Computed band gap, volume per atom and density for a set of crystals of space group Fm-3m that contain tungsten

The table below summarises the band gap, volume per atom and density of 10 crystals of space group Fm-3m that contain tungsten. All values were obtained from AM05 calculations performed in VASP.

| crystal | band gap (eV) | volume per atom (Å³) | density (g/cm³) |
|---|---|---|---|
| Cs2WCl6 | 0.000 | 31.69 | 3.86 |
| Sr2MgWO6 | 2.855 | 12.40 | 6.42 |
| Sr2ZnWO6 | 2.739 | 12.57 | 6.88 |
| Ba2MgWO6 | 2.799 | 13.22 | 7.27 |
| ZnWPb2O6 | 2.482 | 12.64 | 9.98 |
| Ba2MgWS6 | 0.000 | 22.64 | 4.95 |
| NbW3 | 0.000 | 15.98 | 16.74 |
| Nb3W | 0.000 | 16.84 | 11.40 |
| Ba2MgWSe6 | 0.000 | 26.04 | 6.10 |
| Ba2ZnWO6 | 2.869 | 13.30 | 7.74 |

The 5 crystals that contain oxygen have a mean band gap of 2.749 eV, compared with 0.000 eV for the remainder. On the whole, the data show an inverse tendency, with a smaller volume per atom mostly found alongside a larger band gap. Ba2ZnWO6 and Sr2ZnWO6 run counter to this tendency. The band gap of Ba2ZnWO6 (2.869 eV) exceeds that of Sr2ZnWO6 (2.739 eV), whereas the volume per atom of Ba2ZnWO6 (13.30 Å³) is larger than that of Sr2ZnWO6 (12.57 Å³). Band gaps calculated with AM05 are generally smaller than the measured values.